### Density of states near the Fermi level and substitution energy of tellurium-doped crystals

We calculated the density of states near the Fermi level and substitution energy of 8 tellurium-doped crystals with r2SCAN, using VASP, and list them in the table.

| crystal | crystal structure | defect | DOS within 0.4 eV of the Fermi level (states/eV per atom) | substitution energy (eV) |
|---|---|---|---|---|
| V5S4 | I4/m | Te-doped, cell of 27 atoms | 0.6 | 2.3 |
| Pd3P | Pnma | Te-doped, cell of 32 atoms | 0.4 | 1.6 |
| YS | rock salt | Te-doped, cell of 32 atoms | 0.5 | 2.2 |
| LaRu2P2 | I4/mmm | Te-doped, cell of 25 atoms | 0.5 | 1.7 |
| LiMgSb | half-Heusler | Te-doped, cell of 24 atoms | 0.1 | -0.9 |
| Cu2GeS3 | Imm2 | Te-doped, cell of 30 atoms | 0.1 | 0.8 |
| HfTaNb2S8 | – | Te-doped, sheet, cell of 36 atoms | 0.4 | 1.1 |
| InBP2 | R3m | Te-doped, cell of 28 atoms | 0.2 | 2.1 |

On the whole, the density of states near the Fermi level is higher where the substitution energy is higher, although the rule is not strict. One exception is Te-doped InBP2, which has a higher substitution energy than Te-doped Pd3P (2.1 eV against 1.6 eV) but a lower density of states near the Fermi level (0.2 states/eV per atom against 0.4 states/eV per atom). The highest substitution energy belongs to Te-doped V5S4 (2.3 eV) and the lowest to Te-doped LiMgSb (-0.9 eV).

The defect energies are for neutral defects, with atoms exchanged with the pure elements.